### Films that contain ruthenium: mean nearest-neighbour distance, surface energy and density of states near the Fermi level

The following table covers 14 films that contain ruthenium. The mean nearest-neighbour distance, surface energy and density of states near the Fermi level given there were calculated in VASP 6.6.1 with PBE.

```
crystal,crystal structure,film,mean nearest-neighbour distance (Å),surface energy (J/m²),DOS within 0.2 eV of the Fermi level (states/eV per atom)
MgRuN2(11-20),R3m,6.5 Å,1.8999,0.6,0.49
CoRuSi2(110),P4/mmm,6.2 Å,2.3973,1.2,0.43
LuRuS2(11-20),R-3m,5.8 Å,2.4456,0.9,0.65
RuSi(110),CsCl type,6.2 Å,2.5062,1.7,0.55
Al2CoRu(110),Heusler,10.4 Å,2.5166,2.3,0.76
CoRu(001),P2/m,12.7 Å,2.5178,2.3,1.47
NiRu(110),P4/mmm,9.2 Å,2.5291,2.5,1.60
NiPtRu2(110),P4mm,9.5 Å,2.5577,2.5,1.30
TiNbRu2(110),P4/mmm,4.4 Å,2.5699,2.1,0.91
Zr3Ru2WSi3(010),Amm2,17.8 Å,2.5794,2.5,0.54
TiRu(110),CsCl type,8.7 Å,2.6004,2.6,0.74
RuMo(11-20),R-3m,6.9 Å,2.6174,2.5,1.20
IrRu(001),Pmmn,14.2 Å,2.6498,3.5,1.24
Hf2NiRu(110),P4/mmm,6.8 Å,2.6964,1.8,0.76
```

At 3.5 J/m², the surface energy of IrRu(001) is the highest in the table. That of MgRuN2(11-20), at 0.6 J/m², is the lowest. The surface energy and the mean nearest-neighbour distance tend to rise together: crystals with a higher surface energy mostly show a larger mean nearest-neighbour distance. For NiRu(110) and Hf2NiRu(110) the tendency is reversed. The surface energy is 2.5 J/m² for NiRu(110) and 1.8 J/m² for Hf2NiRu(110), while the mean nearest-neighbour distance is 2.5291 Å and 2.6964 Å, so that the mean nearest-neighbour distance of NiRu(110) is smaller despite its higher surface energy.